## Calculated change in volume per atom, substitution energy and maximum gap near the Fermi level of bromine-doped crystals

In this example we consider 9 bromine-doped crystals. For each of them the change in volume per atom, substitution energy and maximum gap near the Fermi level were calculated at the rVV10 level using the unnamed plane-wave code, and the results are collected in the following table.

| crystal | crystal structure | defect | change in volume (%) | substitution energy (eV) | max. gap near the Fermi level (eV) |
|---|---|---|---|---|---|
| HgO | Pnma | Br-doped, cell of 32 atoms | 6.87 | 1.12 | 0.8 |
| GeS2 | P4_2/nmc | Br-doped, cell of 24 atoms | 2.86 | 0.59 | 0.4 |
| BeCl2 | Ibam | Br-doped, cell of 30 atoms | 1.36 | 0.55 | 5.9 |
| As2S3 | P2_1/c | Br-doped, cell of 40 atoms | -0.07 | 0.44 | 1.1 |
| ZrI2Cl2 | P2/c | Br-doped, cell of 30 atoms | 0.70 | 0.43 | 2.0 |
| SiS2 | CdI2 type | Br-doped, cell of 54 atoms | 1.28 | 0.36 | 1.2 |
| Pt2Sn3S10 | C2/m | Br-doped, cell of 45 atoms | 0.95 | 0.06 | 0.8 |
| Ge3SnSe3S | Pm | Br-doped, cell of 32 atoms | -0.34 | -0.01 | 0.8 |
| GeAs2Te4 | R-3m | Br-doped, cell of 28 atoms | 1.11 | -0.67 | 0.3 |

Of the crystals in the table, Br-doped HgO has the largest change in volume per atom, 6.87 %, and Br-doped Ge3SnSe3S has the smallest, -0.34 %. When we compare change in volume per atom and substitution energy, we find that the two tend to rise together: a larger change in volume per atom mostly goes with a higher substitution energy. The trend does not hold for Br-doped GeAs2Te4 and Br-doped As2S3. Although the change in volume per atom of Br-doped GeAs2Te4 is larger (1.11 % compared with -0.07 %), its substitution energy of -0.67 eV is lower than the 0.44 eV of Br-doped As2S3.

All defects in this section are neutral. Their energies are given for atoms exchanged with the pure elements.